In a series of SIESTA calculations with WC, the elastic constant C12, Debye temperature and mean nearest-neighbour distance were determined for 6 crystals of space group P-3m1 that contain sulfur, and the table summarizes the outcome.

```
crystal    C12 (GPa)  elastic Debye temperature (K)  mean nearest-neighbour distance (Å)
CsLi3S2            8                         157.54                               2.5025
Pb3Te2S           26                         197.65                               3.1135
Cd2PbSe2S         48                         239.28                               2.8310
Sn3Te2S           27                         241.77                               3.0390
KTiS2             38                         431.15                               2.6279
Mg3SO2            72                         719.23                               2.2606
```

- On the whole, the elastic constant C12 is higher where the Debye temperature is higher, even if not every pair of crystals follows this pattern.
- One pair that departs from this trend is Sn3Te2S and Cd2PbSe2S. Although the Debye temperature of Sn3Te2S is higher (241.77 K compared with 239.28 K), its elastic constant C12 of 27 GPa is lower than the 48 GPa found for Cd2PbSe2S.
- Within the table, Mg3SO2 has the highest elastic constant C12, at 72 GPa, while CsLi3S2 has the lowest, at 8 GPa.